Young's modulus, elastic constant C13 and formation energy of crystals of space group I-4m2

Calculated values only: Young's modulus, elastic constant C13 and formation energy of 17 crystals of space group I-4m2, obtained with SevenNet 0.13.0 at the SevenNet-l3i5 level.

```
crystal     Young's modulus (GPa)  C13 (GPa)  formation energy (eV/atom)
MnCoB2                     224.71      183.2                     -0.4237
ZrHf2NbN4                  275.41      158.6                     -1.5769
ScTaSi2O8                  261.83      153.4                     -2.9352
LuTaSi2O8                  254.61      142.1                     -2.9863
ZrSi2SnO8                  224.12      139.9                     -2.5683
ZrHfSiGeO8                 227.77      139.6                     -2.8369
YTaSi2O8                   234.85      133.1                     -2.9386
NbAlO4                     155.63      124.9                     -2.6587
YSc2InN4                   254.44      113.5                     -1.2867
NdFeCoGe2                  128.16       95.0                     -0.5687
ScCu2IN2                    79.92       94.9                     -0.2504
Li2LuInO4                  115.61       72.1                     -2.3702
LaSiGe                      45.79       57.0                     -0.6835
AlGa4As4N                   72.22       54.1                     -0.2375
Al2GaSbAs2                  69.85       46.2                     -0.3185
MgHg2Te2Se                  33.63       31.2                     -0.4101
Hg5Te4Se                    32.24       30.7                     -0.1759
```

In general, the formation energy falls as the Young's modulus rises, with a few departures. Compare MnCoB2 with Li2LuInO4. The Young's modulus of MnCoB2 is 224.71 GPa, that of Li2LuInO4 115.61 GPa, and yet the formation energy of MnCoB2 (-0.4237 eV/atom) is higher than that of Li2LuInO4 (-2.3702 eV/atom).